Films that contain copper and their work function and density of states near the Fermi level

We calculated the work function and density of states near the Fermi level of 7 films that contain copper with PW91 in SIESTA. The results are collected in the table below. Before these calculations, the structures had been relaxed with PBE, which is a different method.

| crystal | crystal structure | film | work function (eV) | DOS within 0.2 eV of the Fermi level (states/eV per atom) |
|---|---|---|---|---|
| BaCoCuAs2(100) | I-4m2 | 4.1 Å | 4.12 | 0.7 |
| CuAgAu2Sn2(100) | Immm | 6.1 Å | 4.17 | 0.3 |
| CuAuSn2(010) | Imm2 | 5.3 Å | 4.19 | 0.6 |
| Cu2AuSn(100) | Ama2 | 4.4 Å | 4.51 | 0.4 |
| CuPt(11-20) | WC type | 4.1 Å | 4.72 | 1.2 |
| Cu3Pd(111) | Cu3Au type | 8.6 Å | 4.78 | 0.3 |
| CuO(101) | P4_2/mmc | 10.2 Å | 5.63 | 0.6 |

Of all crystals in the table, CuO(101) has the largest work function and BaCoCuAs2(100) the smallest. Knowing the density of states near the Fermi level of a crystal in this table does not tell us much about its work function. Split the table in two groups. The 3 crystals that contain tin have a mean work function of 4.29 eV, and all others have a mean of 4.81 eV.